Silicon vacancies: calculated maximum shift of a host atom, outward shift of the neighbours and gap between filled and empty levels

The table lists the maximum shift of a host atom, outward shift of the neighbours and gap between filled and empty levels of 8 silicon vacancies, as calculated at the PBEsol level with the unnamed plane-wave code.

| crystal | crystal structure | defect | max. shift of a host atom (Å) | mean outward shift of neighbours (Å) | gap between filled and empty levels (eV) |
|---|---|---|---|---|---|
| MgSiN2 | Pna2_1 | Si vacancy, cell of 31 atoms | 0.29 | 0.2 | 0.000 |
| Si2Ge3Sn | I-4m2 | Si vacancy, +1% biaxial strain in the (001) plane, cell of 53 atoms | 0.47 | -0.3 | 0.000 |
| Si5Ge3 | Amm2 | Si vacancy (site 3 of 4), +1% biaxial strain in the (100) plane, cell of 31 atoms | 0.37 | -0.1 | 0.000 |
| Y2SiGeO7 | Cm | Si vacancy, cell of 54 atoms | 0.59 | 0.1 | 0.260 |
| SiS | – | Si vacancy, sheet, cell of 47 atoms | 1.01 | -0.7 | 0.345 |
| SiGeSnN4 | Cm | Si vacancy (4-fold site), cell of 27 atoms | 1.40 | 0.4 | 0.595 |
| InCuSiSe4 | I-4 | Si vacancy, cell of 34 atoms | 0.82 | -0.5 | 0.915 |
| YTaSi2O8 | I-4m2 | Si vacancy (site 1 of 2), cell of 35 atoms | 0.52 | -0.3 | 2.027 |

- For the 4 entries that contain germanium, the gap between filled and empty levels averages 0.214 eV. The remaining entries average 0.822 eV.
- A larger maximum shift of a host atom is, in most cases, accompanied by a larger gap between filled and empty levels.
- Not every pair fits. For the Si vacancy in SiS the maximum shift of a host atom is 1.01 Å and the gap between filled and empty levels is 0.345 eV. For the Si vacancy in YTaSi2O8 they are 0.52 Å and 2.027 eV. The gap between filled and empty levels of the Si vacancy in SiS is smaller, although its maximum shift of a host atom is larger.